## Crystals that contain germanium: densities of states near the Fermi level

Below are the densities of states near the Fermi level of 14 crystals that contain germanium. They come from PBEsol calculations in VASP. Structural relaxation was done separately, with PBE. The mean atomic mass is not a calculated result. It follows from the formula.

```
crystal     structure  mean atomic mass (u)  DOS within 0.2 eV of the Fermi level (states/eV per atom)
Mn3CrGe4           R3                    63                                                      0.754
Hf3Ge2         P4/mbm                   136                                                      0.706
Cu2GeO4         I-42m                    38                                                      0.471
Al3Ge        P6_3/mmc                    38                                                      0.464
CoAuGe2        Pmn2_1                   100                                                      0.432
NbGe2          P6_222                    79                                                      0.426
Co3NiSi3Ge         R3                    49                                                      0.406
ZrGe             Cmcm                    82                                                      0.359
Ni2SiGe        P2_1/m                    55                                                      0.314
PdGe             Pnma                    90                                                      0.279
Pd2SiGe        Pmn2_1                    78                                                      0.268
ZrGeH3           Cmcm                    33                                                      0.150
Ge3C            P-4m2                    57                                                      0.118
SnGeSiC           R3m                    58                                                      0.055
```

Density of states near the Fermi level and mean atomic mass vary without a clear pattern across the table. The density of states near the Fermi level ranges from 0.055 states/eV per atom for SnGeSiC to 0.754 states/eV per atom for Mn3CrGe4.